The table lists the bulk modulus, elastic constant C44 and volume per atom of 17 crystals that contain titanium, calculated with PET-OMAD-S in UPET. The mean atomic mass is determined by the formula and requires no calculation.

| crystal | bulk modulus (GPa) | mean atomic mass (u) | C44 (GPa) | volume per atom (Å³) |
|---|---|---|---|---|
| Hf3TiB8 (P6/mmm) | 229 | 55.8 | 224.19 | 9.4 |
| Hf3TiC2N2 (P4mm) | 244 | 79.4 | 136.03 | 11.4 |
| Ti3SiB2 (P6_3/mmc) | 146 | 32.2 | 129.64 | 12.8 |
| TiBe (CsCl type) | 128 | 28.4 | 114.99 | 12.3 |
| Ti3Nb2N5 (I4/mmm) | 280 | 39.9 | 111.15 | 9.8 |
| Ba2HfTiO6 (Fm-3m) | 165 | 59.7 | 103.23 | 13.4 |
| CaTiPN (R3m) | 125 | 33.2 | 99.42 | 14.4 |
| Ti2Al5Mo (P4/mmm) | 122 | 40.8 | 91.10 | 15.3 |
| TiTaAlW (F-43m) | 167 | 109.9 | 88.07 | 16.0 |
| Ti2AlRu (P4/mmm) | 147 | 55.9 | 80.23 | 14.9 |
| TiAgPtRu (F-43m) | 204 | 113.0 | 78.60 | 15.0 |
| Ti2CuAg (P4/mmm) | 121 | 66.8 | 70.13 | 14.9 |
| TiAlPt2 (P4mm) | 166 | 116.3 | 64.94 | 15.5 |
| Sr6TiO8 (Fm-3m) | 96 | 46.8 | 63.32 | 16.4 |
| TiAlW2 (P4/mmm) | 182 | 110.6 | 63.04 | 15.4 |
| ZrTiMoN3 (I4mm) | 246 | 46.2 | 38.65 | 10.4 |
| ScTi6Ta (P-6m2) | 110 | 64.1 | 32.03 | 17.4 |

The elastic constant C44 ranges from 32.03 GPa for ScTi6Ta to 224.19 GPa for Hf3TiB8. Crystals with a larger volume per atom generally have a lower elastic constant C44. Contrary to this tendency, the elastic constant C44 of Ti2Al5Mo (91.10 GPa) is higher than that of ZrTiMoN3 (38.65 GPa), even though the volume per atom of Ti2Al5Mo (15.3 Å³) is larger than that of ZrTiMoN3 (10.4 Å³).